For this exercise I calculated the maximum atomic spin moments of 10 crystals of four elements with PBEsol, running FLEUR, and collected the results in the table below. The mean atomic mass in the table is not a result of the calculations. It follows from the formula alone.

```
crystal      structure  mean atomic mass (u)  max. spin moment of an atom (μB)
MnFe3Co2Pt2       Amm2                 91.31                              3.14
CrNiPdPt          P2/m                103.05                              2.75
Co3Ni7PdPt        Pmmm                 74.10                              1.76
Mn2Fe2CoNi        P4mm                 56.53                              2.67
CrFeRh4Ge2        R-3m                 83.09                              3.03
NaTiBrN            R3m                 41.19                              0.66
Fe4CoNi5Ru2       I4mm                 64.83                              2.65
CoNi2Sn2S2        C2/m                 68.27                              0.60
MnGa2Pt4Re        R-3m                145.11                              3.60
TiAl3CoW          Amm2                 61.93                              0.42
```

A larger maximum atomic spin moment tends to come with a higher mean atomic mass here, although the pattern is not strict. There are exceptions, such as Mn2Fe2CoNi and CoNi2Sn2S2: Mn2Fe2CoNi has the larger maximum atomic spin moment (2.67 μB against 0.60 μB), yet its mean atomic mass is lower (56.53 u against 68.27 u).